**Table: Debye temperature, elastic constant C44 and minimum optical phonon frequency of crystals that contain selenium**

This entry records the Debye temperature, elastic constant C44 and minimum optical phonon frequency of 13 crystals that contain selenium. The values came from PET-OMat-S calculations run in UPET 0.3.1.

| crystal | elastic Debye temperature (K) | C44 (GPa) | min. optical phonon at Γ (cm⁻¹) |
|---|---|---|---|
| Na3SbSe4 (I-43m) | 95.7 | 1.28 | 49.7 |
| MgCd5Te4Se2 (P3m1) | 166.2 | 11.65 | 18.7 |
| HgCdSe2 (R3m) | 160.7 | 12.52 | 26.8 |
| Cd6TeSeS4 (P3m1) | 195.2 | 13.50 | 20.7 |
| Cd3Hg2SeS4 (R3m) | 187.9 | 14.30 | 22.6 |
| Sc2FeSe4 (spinel) | 216.2 | 14.92 | 58.2 |
| ScZn2CuSe4 (I-42m) | 224.1 | 23.94 | 61.9 |
| Ga2FeSe4 (I-42m) | 232.5 | 25.75 | 75.6 |
| Zn4CdSe3S2 (I-4m2) | 269.8 | 34.31 | 42.8 |
| MgSn2Se2S (P-3m1) | 257.5 | 35.76 | 42.8 |
| ZnBe3Se3S (R3m) | 415.6 | 40.60 | 105.5 |
| Ni6SbSe2 (I4mm) | 302.5 | 42.99 | 67.7 |
| Hf5Se4 (I4/m) | 253.5 | 54.71 | 78.0 |

The table showed a tendency for the elastic constant C44 to be higher in crystals whose minimum optical phonon frequency was higher. One case ran the other way: Na3SbSe4, with the higher minimum optical phonon frequency (49.7 cm⁻¹ against 22.6 cm⁻¹ for Cd3Hg2SeS4), had an elastic constant C44 of 1.28 GPa, lower than the 14.30 GPa of Cd3Hg2SeS4. The comparison of ScZn2CuSe4 with MgSn2Se2S likewise gave an exception. With 61.9 cm⁻¹, ScZn2CuSe4 had the higher minimum optical phonon frequency (42.8 cm⁻¹ for MgSn2Se2S), but its elastic constant C44 (23.94 GPa) was lower than that of MgSn2Se2S (35.76 GPa). Of the crystals in the table, ZnBe3Se3S had the highest minimum optical phonon frequency (105.5 cm⁻¹) and MgCd5Te4Se2 the lowest minimum optical phonon frequency (18.7 cm⁻¹). The 5 crystals that contain cadmium had a mean minimum optical phonon frequency of 26.3 cm⁻¹. The others had a mean of 67.4 cm⁻¹.